### Volume per atom, band gap and density of crystals that contain sodium

The table lists the volume per atom, band gap and density of 11 crystals that contain sodium. All values were calculated with PBE in SIESTA 5.4.2.

| crystal | structure | volume per atom (Å³) | band gap (eV) | density (g/cm³) |
|---|---|---|---|---|
| Na2LiScF6 | Fm-3m | 12.862 | 6.1 | 2.735 |
| CsNaH2O2 | Pm | 19.008 | 2.4 | 2.765 |
| Cs2NaYCl6 | Fm-3m | 31.988 | 5.0 | 3.065 |
| Na2WS4 | spinel | 25.151 | 1.7 | 3.377 |
| Na8Li3InPb4 | P-6m2 | 29.864 | 0.0 | 3.991 |
| Na3AsTe4 | P-42_1c | 31.186 | 0.0 | 4.355 |
| Na2TaZnO4 | P-6m2 | 14.348 | 0.0 | 5.154 |
| NaAgO | half-Heusler | 15.582 | 0.0 | 5.217 |
| NaTaO3 | cubic perovskite | 12.573 | 2.2 | 6.654 |
| K3NaPb8 | P3m1 | 36.213 | 0.0 | 6.870 |
| CsNaCd8Bi6 | Pmmm | 33.434 | 0.0 | 7.168 |

The highest density in the table belongs to CsNaCd8Bi6, at 7.168 g/cm³. The lowest belongs to Na2LiScF6, at 2.735 g/cm³. The band gap and the density tend to move in opposite directions. There may be exceptions. Not every pair follows the trend. For NaTaO3, the band gap is 2.2 eV and the density is 6.654 g/cm³. For Na8Li3InPb4, they are 0.0 eV and 3.991 g/cm³. So NaTaO3 has the larger band gap but the higher density.

Measured volumes are usually slightly smaller than those from PBE. This makes the calculated densities slightly too low. Calculations of this kind do not show whether all of these crystals can be made. Some of them exist only on paper.